Point defects in crystals that contain germanium: maximum atomic spin moment and gap between filled and empty levels

Calculated values of maximum atomic spin moment and gap between filled and empty levels are tabulated for 9 point defects in crystals that contain germanium. The method is PBEsol and the program Quantum ESPRESSO. The crystal structures had previously been relaxed with PBE.

```
crystal,crystal structure,defect,max. spin moment of an atom (μB),gap between filled and empty levels (eV)
Ge2Se3S,C2,"Br-doped, +2% biaxial strain in the (100) plane, cell of 36 atoms",0.08,0.082
Mg2GeSnO6,R3,"Sb-doped, cell of 40 atoms",0.13,0.000
GeSe2,Fdd2,16.7% Sb,0.16,0.176
Si2GeO6,C2,"Sb-doped, cell of 36 atoms",0.16,0.481
GeAsSe,–,"Ge-on-As antisite, sheet, cell of 24 atoms",0.20,0.341
Si2GeN4,Cc,"Ge vacancy, cell of 27 atoms",0.46,0.000
Si3Ge3N8,Pm,"Si vacancy (site 1 of 3), cell of 27 atoms",0.59,0.000
Ge2SiN4,Pm,"Ge vacancy (site 1 of 4), cell of 41 atoms",0.65,0.041
MgZnGeO4,I2_12_12_1,"Ge vacancy, cell of 27 atoms",0.71,0.333
```

The gap between filled and empty levels and the maximum atomic spin moment appear unrelated for these crystals.